# Table of maximum gap near the Fermi level and defect formation energy for point defects in crystals that contain tin

Each row is one of 15 point defects in crystals that contain tin. The columns hold maximum gap near the Fermi level and defect formation energy. The values come from PBE+D3(BJ) calculations run in GPAW.

```
crystal    crystal structure                                             defect  max. gap near the Fermi level (eV)  defect formation energy (eV)
ZrSn3S8                 C2/m                   H interstitial, cell of 25 atoms                               0.327                         0.119
Sn2SeS3                 P3m1   Se-on-S antisite (site 3 of 6), cell of 36 atoms                               0.583                         0.271
HfSnSe4                P-3m1                   H interstitial, cell of 25 atoms                               0.201                         0.630
Sn2Se3S                 C2/m         Se vacancy (site 2 of 3), cell of 23 atoms                               0.409                         1.391
Sn4Se3S5                P3m1  Se-on-Sn antisite (site 2 of 4), cell of 36 atoms                               0.608                         1.754
HfSn3SeS7               P3m1          S vacancy (site 3 of 7), cell of 35 atoms                               0.672                         1.759
HfTiSn2S8               P3m1          S vacancy (site 4 of 8), cell of 35 atoms                               0.343                         1.804
ZrSnSeS3                P3m1          S vacancy (site 3 of 3), cell of 23 atoms                               0.455                         1.901
PtSnS4                  P2/m                   S interstitial, cell of 25 atoms                               0.203                         1.905
ZnSn3O4                 Pmm2         Sn vacancy (site 1 of 2), cell of 31 atoms                               0.742                         2.147
PtSn2S6                P-3m1                 S-on-Sn antisite, cell of 36 atoms                               0.605                         2.728
ZrSnS4                 P-3m1                 S-on-Sn antisite, cell of 24 atoms                               0.789                         2.818
MgSnO2                P2_1/m         Mg vacancy (4-fold site), cell of 31 atoms                               2.249                         5.931
ZrSnSe2S2               P3m1                       Zr vacancy, cell of 23 atoms                               0.973                         6.489
Hf3SnS8                P-3m1         Hf vacancy (site 1 of 2), cell of 35 atoms                               0.764                         7.333
```

The maximum gap near the Fermi level ranges from 0.201 eV for the H interstitial in HfSnSe4 to 2.249 eV for the Mg vacancy in MgSnO2. Crystals with a larger maximum gap near the Fermi level mostly have a higher defect formation energy as well. Compare the Se-on-S antisite in Sn2SeS3 with the S interstitial in PtSnS4. The maximum gap near the Fermi level of the Se-on-S antisite in Sn2SeS3, 0.583 eV, is larger than the 0.203 eV of the S interstitial in PtSnS4. The defect formation energy of the Se-on-S antisite in Sn2SeS3, 0.271 eV, is lower than the 1.905 eV of the S interstitial in PtSnS4. This goes against the tendency.